Data set of maximum shift of a host atom and defect formation energy for point defects in crystals that contain germanium

This data set lists the maximum shift of a host atom and defect formation energy of 17 point defects in crystals that contain germanium, all calculated with PET-OMAD-S in UPET.

| crystal | crystal structure | defect | max. shift of a host atom (Å) | defect formation energy (eV) |
|---|---|---|---|---|
| SiGe | Cm | Ge interstitial, cell of 49 atoms | 0.178 | 3.2 |
| Pt8Si5Ge3 | Cm | Ge-on-Pt antisite (site 5 of 6), cell of 32 atoms | 0.223 | 2.6 |
| Si4GeC3 | Amm2 | Cu interstitial, cell of 33 atoms | 0.619 | 2.5 |
| Si3Ge7 | R3m | Ge vacancy (site 4 of 7), cell of 29 atoms | 0.598 | 2.3 |
| Ge3Sn | P-4m2 | Ge interstitial, cell of 33 atoms | 0.120 | 2.1 |
| MoSiGe | I4mm | Mo-on-Ge antisite, cell of 27 atoms | 0.027 | 2.0 |
| W3MoSi6Ge2 | Pm | Si vacancy (next to 4 Ge, 1 Mo, 1 Si and 4 W), cell of 23 atoms | 0.196 | 1.9 |
| Ge4TeSe3 | R3m | Te vacancy, cell of 31 atoms | 0.462 | 1.6 |
| Si7Ge | Amm2 | H interstitial, cell of 33 atoms | 0.448 | 1.2 |
| MgGeSbN | P3m1 | N interstitial, cell of 37 atoms | 0.624 | 1.0 |
| Si4Ge3C | P-43m | C-on-Ge antisite, cell of 32 atoms | 0.371 | 0.8 |
| Ga2GeTe4 | – | Te vacancy (next to 6 Ga), sheet, cell of 27 atoms | 0.328 | 0.6 |
| ZrPtGe2 | Pmn2_1 | Zr interstitial, cell of 33 atoms | 1.760 | 0.5 |
| Si5Ge6C | P3m1 | Ge-on-Si antisite (site 5 of 5), cell of 36 atoms | 0.043 | 0.0 |
| SiGe2Sn | Pmm2 | Li interstitial, cell of 33 atoms | 0.057 | -0.3 |
| Cs2HgGeCl6 | Amm2 | Cs interstitial, cell of 31 atoms | 1.046 | -0.9 |
| Si5GeSnC | Cm | Ge-on-C antisite, cell of 32 atoms | 0.402 | -1.3 |

The maximum shift of a host atom ranges from 0.027 Å for the Mo-on-Ge antisite in MoSiGe to 1.760 Å for the Zr interstitial in ZrPtGe2. Comparing the maximum shift of a host atom with the defect formation energy across the table, no clear pattern appears. The defects are neutral, and their energies are for atoms exchanged with the pure elements.